Here we have 8 crystals of three elements. Their mean nearest-neighbour distance and formation energy were computed with PBEsol, using the unnamed plane-wave code.

```
crystal   structure  mean nearest-neighbour distance (Å)  formation energy (eV/atom)
ZnFe2Pd      P4/mmm                                 2.56                       0.178
Si7GeSn2         Cm                                 2.40                       0.081
Al4GaAs5         Cm                                 2.46                      -0.411
NbNiGe2      P4/nmm                                 2.50                      -0.443
Ru4Si3Sn         R3                                 2.44                      -0.466
Ti4NiRu5     P4/mmm                                 2.59                      -0.512
ThPt2Si2     P4/nmm                                 2.59                      -1.179
HfNbN2     P6_3/mmc                                 2.22                      -1.517
```

The mean nearest-neighbour distance and the formation energy appear to vary independently across this table.